**Computed minimum optical phonon frequency, shear modulus and longitudinal speed of sound for a set of crystals of space group Pmc2_1**

In what follows, 11 crystals of space group Pmc2_1 are compared by their minimum optical phonon frequency, shear modulus and longitudinal speed of sound, all calculated with PET-OMat-S in UPET 0.3.1.

```
crystal     min. optical phonon at Γ (cm⁻¹)  shear modulus (GPa)  longitudinal speed of sound (km/s)
PdPtGe2                                52.8                 46.4                               4.187
NiPdPtSi                               49.5                 44.4                               4.500
HfPdSi2                                71.1                 39.6                               4.554
ZrPdGe2                                50.2                 38.5                               4.563
PtIrSi2                                51.0                 84.3                               4.995
NiIrSi2                               109.0                 81.9                               5.559
LiMnSnO4                               84.0                 49.3                               5.779
TiAl2Ni                                90.8                 31.6                               5.944
ZrHfMo2Si2                            107.0                107.6                               6.131
V2SiGe                                137.8                 78.4                               6.598
Al2PN                                 129.3                 64.2                               8.671
```

A higher longitudinal speed of sound is, for the most part, accompanied by a higher minimum optical phonon frequency. One exception is ZrPdGe2: its longitudinal speed of sound is higher than that of PdPtGe2 (4.563 km/s against 4.187 km/s), yet its minimum optical phonon frequency, 50.2 cm⁻¹, is lower than that of PdPtGe2, 52.8 cm⁻¹. PtIrSi2 and HfPdSi2 likewise run against the tendency, since PtIrSi2 combines a higher longitudinal speed of sound (4.995 km/s versus 4.554 km/s for HfPdSi2) with a minimum optical phonon frequency of 51.0 cm⁻¹, which is lower than the 71.1 cm⁻¹ found for HfPdSi2. For the 4 crystals that contain palladium, the longitudinal speed of sound averages 4.451 km/s, whereas the other crystals average 6.240 km/s. The longitudinal speed of sound ranges from 4.187 km/s for PdPtGe2 to 8.671 km/s for Al2PN.